Collected here are the density and volume per atom of 16 crystals of three elements, as obtained from CHGNet 0.3.0 calculations in the chgnet package. The mean atomic mass in the table is not a result of the calculations but follows from the formula.

<table>
<tr><th>crystal</th><th>density (g/cm³)</th><th>mean atomic mass (u)</th><th>volume per atom (Å³)</th></tr>
<tr><td>MgCo3C (Pm-3m)</td><td>6.574</td><td>42.6</td><td>10.767</td></tr>
<tr><td>SrTiO3 (Imma)</td><td>4.972</td><td>36.7</td><td>12.255</td></tr>
<tr><td>GaI3O9 (P6_3)</td><td>5.096</td><td>45.7</td><td>14.899</td></tr>
<tr><td>Y2SeO2 (P-3m1)</td><td>5.384</td><td>57.8</td><td>17.813</td></tr>
<tr><td>MgSiN2 (R-3m)</td><td>3.898</td><td>20.1</td><td>8.562</td></tr>
<tr><td>MgNbO3 (cubic perovskite)</td><td>4.188</td><td>33.0</td><td>13.101</td></tr>
<tr><td>SrCo2P2 (I4/mmm)</td><td>5.375</td><td>53.5</td><td>16.525</td></tr>
<tr><td>GaIn3N4 (P3m1)</td><td>6.516</td><td>58.8</td><td>14.979</td></tr>
<tr><td>ScPdSb (half-Heusler)</td><td>6.926</td><td>91.0</td><td>21.830</td></tr>
<tr><td>TiFe3O6 (R3)</td><td>4.826</td><td>31.1</td><td>10.714</td></tr>
<tr><td>Li4HN (I4_1/a)</td><td>1.216</td><td>7.1</td><td>9.731</td></tr>
<tr><td>VPtSi (P6_3/mmc)</td><td>10.820</td><td>91.4</td><td>14.023</td></tr>
<tr><td>ZrHfO4 (Cmmm)</td><td>7.093</td><td>55.6</td><td>13.021</td></tr>
<tr><td>ZrMoC2 (R-3m)</td><td>7.527</td><td>52.8</td><td>11.648</td></tr>
<tr><td>Ni2SiGe (P2_1/m)</td><td>7.016</td><td>54.5</td><td>12.904</td></tr>
<tr><td>Ge3SnO8 (C2/m)</td><td>6.162</td><td>38.7</td><td>10.434</td></tr>
</table>

The volume per atom spans from 8.562 Å³ for MgSiN2 up to 21.830 Å³ for ScPdSb. A tendency can be seen for the volume per atom to be larger in crystals whose mean atomic mass is higher. Compared with MgNbO3, ZrMoC2 has the higher mean atomic mass (52.8 u against 33.0 u). Even so, its volume per atom is smaller: 11.648 Å³ against 13.101 Å³.